Using GPAW at the r2SCAN level, I obtained the density and mean nearest-neighbour distance for 17 crystals of space group R3m, as tabulated below. I list the mean atomic mass for reference. It follows from the chemical formula rather than from the calculations.

\begin{tabular}{lrrr}
\hline
crystal & density (g/cm³) & mean atomic mass (u) & mean nearest-neighbour distance (Å) \\
\hline
HgCdSe2 & 6.682 & 117.74 & 2.6627 \\
InAuSe2 & 8.543 & 117.43 & 2.7735 \\
ZnHgSe2 & 6.765 & 105.98 & 2.5074 \\
BaMgTeSe & 4.879 & 92.05 & 3.0393 \\
Zn4Te3Se & 5.585 & 90.41 & 2.5652 \\
HfTaVC2 & 11.500 & 86.88 & 2.1606 \\
TaCoSi2Ge2 & 7.896 & 73.55 & 2.3687 \\
Ca2TeSe & 3.003 & 71.68 & 2.9015 \\
Mg2TeSe & 3.545 & 63.80 & 2.6342 \\
TiVWC2 & 9.136 & 61.33 & 2.0925 \\
MnAlSbS & 3.802 & 58.94 & 2.4459 \\
AlBSbAs & 4.598 & 58.62 & 2.3246 \\
TiCoSi2Ge2 & 5.549 & 51.37 & 2.3799 \\
NbSi3Ge3C & 4.583 & 50.88 & 2.1217 \\
BaTiO3 & 5.894 & 46.64 & 2.0587 \\
KS3Br & 2.210 & 43.04 & 2.5131 \\
RbBrO3 & 3.928 & 42.67 & 1.9629 \\
\hline
\end{tabular}

A higher mean atomic mass mostly goes along with a larger mean nearest-neighbour distance in this set. An exception is found for HfTaVC2 and KS3Br: the mean atomic mass of HfTaVC2 is higher (86.88 u against 43.04 u), yet its mean nearest-neighbour distance is smaller (2.1606 Å against 2.5131 Å). I find a similar mean atomic mass for KS3Br and RbBrO3, 43.04 u against 42.67 u, while the mean nearest-neighbour distance separates them clearly, 2.5131 Å against 1.9629 Å. The mean nearest-neighbour distance ranges from 1.9629 Å for RbBrO3 to 3.0393 Å for BaMgTeSe.